Band gap, electron affinity and ionisation energy of sheets that contain selenium

This table reports calculated band gap, electron affinity and ionisation energy for 9 sheets that contain selenium. The calculations were made with PBE0@PBE in GPAW 26.7.0. I took the structures from an earlier relaxation with PBE+D3(BJ).

```
crystal           form  band gap (eV)  electron affinity (eV)  ionisation energy (eV)
ZrHfSeS3  single layer           2.39                   4.456                     6.8
Zr2Se3S       2 layers           1.86                   4.585                     6.4
HfSe2         3 layers           1.82                   4.436                     6.3
Bi2Se3        3 layers           1.17                   4.779                     6.0
ZrHf2Se6      3 layers           1.76                   4.490                     6.2
Bi2TeSe2  single layer           2.31                   4.253                     6.6
Bi4Se3S3  single layer           2.18                   4.659                     6.8
As2Se3        4 layers           1.65                   4.044                     5.7
MoSe2         3 layers           2.04                   3.445                     5.5
```

Where one crystal has a higher ionisation energy than another, its band gap is in most cases larger too. Compared with MoSe2, ZrHf2Se6 has a higher ionisation energy, 6.2 eV against 5.5 eV. Its band gap, however, is smaller: 1.76 eV for ZrHf2Se6 and 2.04 eV for MoSe2.